## Computed density and density of states near the Fermi level across crystals of space group Pm

The table lists the density and density of states near the Fermi level of 9 crystals of space group Pm, calculated with r2SCAN in VASP. The mean atomic mass is fixed by the formula and does not depend on the calculations.

| crystal | mean atomic mass (u) | density (g/cm³) | DOS within 0.2 eV of the Fermi level (states/eV per atom) |
|---|---|---|---|
| Ti3VSi2Ge2 | 49 | 5.506 | 0.490 |
| V3WSi2Ge2 | 67 | 7.933 | 0.594 |
| Hf2TiMoSi4 | 77 | 8.133 | 0.462 |
| Nb3Ru3Si2GeSn | 83 | 8.041 | 0.495 |
| NiPdPt2Si4 | 83 | 9.722 | 0.274 |
| Hf2TiIrSi4 | 89 | 9.444 | 0.415 |
| ZrHf3Si2Ge2 | 104 | 9.751 | 0.252 |
| CoPt3Ge4 | 117 | 12.537 | 0.324 |
| Pd3Pt2IrGe3 | 124 | 13.439 | 0.288 |

Where the mean atomic mass is higher, the density is mostly higher too. Compare Nb3Ru3Si2GeSn with Hf2TiMoSi4: the mean atomic mass is 83 u against 77 u, so higher for Nb3Ru3Si2GeSn, while the density of Nb3Ru3Si2GeSn is lower, 8.041 g/cm³ against 8.133 g/cm³. The density follows from the mean atomic mass in u over the volume per atom in Å³, multiplied by 1.6605 to convert to g/cm³. These results say nothing about whether every crystal listed can be made, and some of them exist only on paper.